## Data brief on crystals that contain aluminium: formation energy, minimum direct gap and mean nearest-neighbour distance

For 9 crystals that contain aluminium, I give the formation energy, minimum direct gap and mean nearest-neighbour distance below. These are calculated values, obtained with r2SCAN as implemented in VASP.

```
crystal,structure,formation energy (eV/atom),minimum direct gap (eV),mean nearest-neighbour distance (Å)
AlGaPN,Cm,-0.68,0.5,2.0544
ScAl2B5P8,Cm,-0.27,0.6,2.0759
Al3B3SbP2N3,P31m,-0.69,0.9,1.8012
CaTiAl2O6,P4/mmm,-2.94,1.0,1.9463
AlIn4P5,R3m,-0.42,1.4,2.4932
AlGaInP3,P3m1,-0.51,1.5,2.3875
La2Al3BiO9,P-3m1,-3.21,3.5,2.0410
AlGaBN3,P3m1,-0.91,3.8,1.7334
LuSc2AlO6,R3,-3.69,5.1,1.9843
```

On the whole, the mean nearest-neighbour distance follows the formation energy: a higher formation energy mostly comes with a larger mean nearest-neighbour distance. Al3B3SbP2N3 and La2Al3BiO9 do not fit the tendency. With -0.69 eV/atom against -3.21 eV/atom, Al3B3SbP2N3 has the higher formation energy, while its mean nearest-neighbour distance of 1.8012 Å is smaller than the 2.0410 Å of La2Al3BiO9. AlIn4P5 has the largest mean nearest-neighbour distance here (2.4932 Å), while AlGaBN3 has the smallest (1.7334 Å).